Calculated maximum zone-centre phonon frequency without LO shift and elastic constant C33 for crystals that contain boron

Below are 16 crystals that contain boron. For each one, the table shows the maximum zone-centre phonon frequency without LO shift and elastic constant C33 that come out of our PET-MAD-S 1.6 calculations in UPET.

<table>
<tr><th>crystal</th><th>max. phonon at Γ, no LO shift (cm⁻¹)</th><th>C33 (GPa)</th></tr>
<tr><td>TiBN2Cl (I-4m2)</td><td>1586.0</td><td>317.89</td></tr>
<tr><td>Al2In2BN5 (R3m)</td><td>1184.9</td><td>447.63</td></tr>
<tr><td>InB4N5 (R3m)</td><td>1167.1</td><td>502.46</td></tr>
<tr><td>B3P2N (P3m1)</td><td>1017.5</td><td>559.02</td></tr>
<tr><td>Al3B2As2N3 (R3m)</td><td>971.0</td><td>195.35</td></tr>
<tr><td>GaBAsN (R3m)</td><td>881.1</td><td>340.93</td></tr>
<tr><td>Na2InBC2 (P-6m2)</td><td>828.7</td><td>89.86</td></tr>
<tr><td>NbB2 (P6/mmm)</td><td>758.5</td><td>282.36</td></tr>
<tr><td>BSi2As (I-42d)</td><td>733.2</td><td>182.41</td></tr>
<tr><td>Al2InBAs4 (R3m)</td><td>623.8</td><td>163.65</td></tr>
<tr><td>Al2GaBAs4 (P3m1)</td><td>618.7</td><td>192.50</td></tr>
<tr><td>TiNbB (P3m1)</td><td>583.0</td><td>263.35</td></tr>
<tr><td>In4BSb2P3 (R3m)</td><td>563.4</td><td>128.55</td></tr>
<tr><td>TaZn2BAs4 (I-4)</td><td>545.2</td><td>123.05</td></tr>
<tr><td>VGe2B (P3m1)</td><td>476.9</td><td>160.43</td></tr>
<tr><td>LaCd2Ru2B (P4/mmm)</td><td>418.8</td><td>179.07</td></tr>
</table>

If we compare any two crystals, the one with the higher maximum zone-centre phonon frequency without LO shift most often has the higher elastic constant C33 as well. Take Na2InBC2 and TiNbB. The maximum zone-centre phonon frequency without LO shift of Na2InBC2 is higher, 828.7 cm⁻¹ against 583.0 cm⁻¹, but its elastic constant C33, 89.86 GPa, is lower than that of TiNbB, 263.35 GPa. The same thing happens with TiBN2Cl and B3P2N. Going from B3P2N to TiBN2Cl, the maximum zone-centre phonon frequency without LO shift rises from 1017.5 cm⁻¹ to 1586.0 cm⁻¹, and still the elastic constant C33 of TiBN2Cl, at 317.89 GPa, is lower than the 559.02 GPa of B3P2N. Group the 6 crystals that contain nitrogen together, and their mean maximum zone-centre phonon frequency without LO shift comes to 1134.6 cm⁻¹. The rest come to 615.0 cm⁻¹. Of all these crystals, LaCd2Ru2B shows the lowest maximum zone-centre phonon frequency without LO shift at 418.8 cm⁻¹, while TiBN2Cl reaches 1586.0 cm⁻¹, the highest maximum zone-centre phonon frequency without LO shift here.